Here we look at 15 crystals of four elements. Their mean nearest-neighbour distance, Young's modulus and maximum zone-centre phonon frequency without LO shift were calculated with PET-MAD-S 1.6, using UPET 0.3.1, and are collected in the table. Keep in mind that the mean atomic mass needs no calculation of this kind, since the formula alone fixes it.

```
crystal,structure,mean nearest-neighbour distance (Å),Young's modulus (GPa),"max. phonon at Γ, no LO shift (cm⁻¹)",mean atomic mass (u)
LaLuV2O8,I-4m2,1.82,105.68,865,45.3
InBSbN,R3m,1.88,93.62,916,65.3
Nb2WCN2,C2,2.21,475.34,602,68.3
HfTa2NbC4,I4/mmm,2.25,395.78,654,85.2
Zn3BeSeS3,R3m,2.26,96.19,609,47.5
YW6P4Cl4,P-1,2.50,80.97,403,97.2
MgHg3SeS3,Pm,2.53,40.03,330,100.2
La2SeNF,C2/m,2.54,74.19,499,78.0
Zr2Nb2Si3Ge,Pm,2.55,225.60,427,65.6
MgCdHg2Se4,Pmm2,2.62,38.20,279,106.7
Ta2W2Si5Ge3,Pm,2.64,332.85,371,90.7
Ca2Li2AsP,Pmm2,2.65,75.52,457,33.3
Ti2NbRu4Mo,Pmmm,2.66,175.68,334,86.1
Cd4Te2SeS,P3m1,2.68,39.89,265,102.0
GaIn2Te2Se,Immm,2.93,55.39,134,105.6
```

Looking down the maximum zone-centre phonon frequency without LO shift column, the largest value belongs to InBSbN (916 cm⁻¹) and the smallest to GaIn2Te2Se (134 cm⁻¹). Crystals with a higher maximum zone-centre phonon frequency without LO shift mostly have a smaller mean nearest-neighbour distance. Check Ca2Li2AsP and MgHg3SeS3 for yourself. Ca2Li2AsP has the higher maximum zone-centre phonon frequency without LO shift (457 cm⁻¹, against 330 cm⁻¹ for MgHg3SeS3), yet its mean nearest-neighbour distance (2.65 Å) is larger than that of MgHg3SeS3 (2.53 Å). Of the crystals in the table, 3 contain nitrogen. Their mean maximum zone-centre phonon frequency without LO shift is 672 cm⁻¹, compared with 427 cm⁻¹ for all the others.